On the outward shift of the neighbours, maximum shift of a host atom, density of states near the Fermi level and defect formation energy of point defects in crystals that contain tantalum

Listed below are the outward shift of the neighbours, maximum shift of a host atom, density of states near the Fermi level and defect formation energy of 11 point defects in crystals that contain tantalum, each of them calculated at the r2SCAN level with the unnamed code.

```json
[
  {"crystal": "Ta2Nb3N5", "crystal structure": "P-6m2", "defect": "N vacancy (site 1 of 3), cell of 39 atoms", "mean outward shift of neighbours (Å)": 0.0, "max. shift of a host atom (Å)": 0.02, "DOS within 0.4 eV of the Fermi level (states/eV per atom)": 0.160, "defect formation energy (eV)": 5.06},
  {"crystal": "HfTaC2", "crystal structure": "R-3m", "defect": "Ta-on-Hf antisite, cell of 28 atoms", "mean outward shift of neighbours (Å)": 0.0, "max. shift of a host atom (Å)": 0.03, "DOS within 0.4 eV of the Fermi level (states/eV per atom)": 0.262, "defect formation energy (eV)": 0.97},
  {"crystal": "TaSi2", "crystal structure": "P6_222", "defect": "Si vacancy, cell of 26 atoms", "mean outward shift of neighbours (Å)": 0.0, "max. shift of a host atom (Å)": 0.11, "DOS within 0.4 eV of the Fermi level (states/eV per atom)": 0.278, "defect formation energy (eV)": 1.47},
  {"crystal": "HfTa2NbC4", "crystal structure": "C2/m", "defect": "Hf-on-Ta antisite, cell of 32 atoms", "mean outward shift of neighbours (Å)": 0.0, "max. shift of a host atom (Å)": 0.04, "DOS within 0.4 eV of the Fermi level (states/eV per atom)": 0.281, "defect formation energy (eV)": -0.77},
  {"crystal": "BaSrTa2O6", "crystal structure": "P4/mmm", "defect": "O vacancy (site 2 of 3), cell of 29 atoms", "mean outward shift of neighbours (Å)": -0.1, "max. shift of a host atom (Å)": 0.11, "DOS within 0.4 eV of the Fermi level (states/eV per atom)": 0.293, "defect formation energy (eV)": 6.71},
  {"crystal": "TaNb2C3", "crystal structure": "P2/m", "defect": "Nb vacancy (site 3 of 3), cell of 23 atoms", "mean outward shift of neighbours (Å)": 0.0, "max. shift of a host atom (Å)": 0.09, "DOS within 0.4 eV of the Fermi level (states/eV per atom)": 0.294, "defect formation energy (eV)": 4.56},
  {"crystal": "ZrTa4C5", "crystal structure": "R-3m", "defect": "C vacancy (site 2 of 3), cell of 39 atoms", "mean outward shift of neighbours (Å)": 0.1, "max. shift of a host atom (Å)": 0.07, "DOS within 0.4 eV of the Fermi level (states/eV per atom)": 0.304, "defect formation energy (eV)": 1.38},
  {"crystal": "ZrHfTaSe6", "crystal structure": "–", "defect": "Se vacancy (next to 2 Ta and 1 Zr), sheet, cell of 26 atoms", "mean outward shift of neighbours (Å)": 0.4, "max. shift of a host atom (Å)": 0.52, "DOS within 0.4 eV of the Fermi level (states/eV per atom)": 0.331, "defect formation energy (eV)": 2.58},
  {"crystal": "TaW7N8", "crystal structure": "Pm", "defect": "W vacancy (site 2 of 7), cell of 31 atoms", "mean outward shift of neighbours (Å)": 0.1, "max. shift of a host atom (Å)": 0.15, "DOS within 0.4 eV of the Fermi level (states/eV per atom)": 0.382, "defect formation energy (eV)": -2.77},
  {"crystal": "Ta2AgSb3", "crystal structure": "P-4m2", "defect": "Sb vacancy (8-fold site), cell of 23 atoms", "mean outward shift of neighbours (Å)": -0.2, "max. shift of a host atom (Å)": 0.42, "DOS within 0.4 eV of the Fermi level (states/eV per atom)": 0.615, "defect formation energy (eV)": 2.78},
  {"crystal": "Ta7Nb9", "crystal structure": "Pm-3m", "defect": "Nb vacancy (next to 1 Nb and 7 Ta), cell of 31 atoms", "mean outward shift of neighbours (Å)": -0.1, "max. shift of a host atom (Å)": 0.15, "DOS within 0.4 eV of the Fermi level (states/eV per atom)": 1.241, "defect formation energy (eV)": 3.15}
]
```

The highest density of states near the Fermi level in the table is found for the Nb vacancy in Ta7Nb9, namely 1.241 states/eV per atom, and the lowest for the N vacancy in Ta2Nb3N5, namely 0.160 states/eV per atom. As a rough tendency, rather than a strict rule, the density of states near the Fermi level is higher for those crystals whose maximum shift of a host atom is larger. The Si vacancy in TaSi2 runs against this tendency: its maximum shift of a host atom of 0.11 Å is larger than that of the C vacancy in ZrTa4C5 (0.07 Å), yet its density of states near the Fermi level, 0.278 states/eV per atom, is lower than the 0.304 states/eV per atom found for the C vacancy in ZrTa4C5. The comparison of the Se vacancy in ZrHfTaSe6 with the Nb vacancy in Ta7Nb9 gives a further exception. Here the larger maximum shift of a host atom belongs to the Se vacancy in ZrHfTaSe6 (0.52 Å, against 0.15 Å for the Nb vacancy in Ta7Nb9), while the density of states near the Fermi level of the Se vacancy in ZrHfTaSe6, at 0.331 states/eV per atom, is lower than the 1.241 states/eV per atom found for the Nb vacancy in Ta7Nb9.